### Band gaps of crystals of four elements from calculation

Calculations with HSEsol in the unnamed code supplied the band gaps shown here for 7 crystals of four elements. Relaxation of the structures had been done with r2SCAN+D3(BJ) ahead of these runs. The mean atomic mass needs no calculation beyond the formula itself.

```
crystal     structure  band gap (eV)  mean atomic mass (u)
NaHf2HO5           Cm          4.406                  51.2
NaZr2HO5           Cm          4.266                  31.8
W2MoSeS5           Cm          1.468                  78.1
Mo3TeSeS4          Cm          1.298                  69.2
GaIn3Se3S        P3m1          1.227                  85.4
WMoTe2Se2        P3m1          0.957                 115.5
PtMoTe2Se2       P3m1          0.000                 117.4
```

In general, a larger band gap goes with a lower mean atomic mass in this table. NaHf2HO5 and NaZr2HO5 run against this tendency: NaHf2HO5 has the larger band gap of the two (4.406 eV against 4.266 eV), yet its mean atomic mass is higher (51.2 u against 31.8 u). Splitting the table, the 4 crystals that contain molybdenum average 0.931 eV in band gap, while the others average 3.300 eV.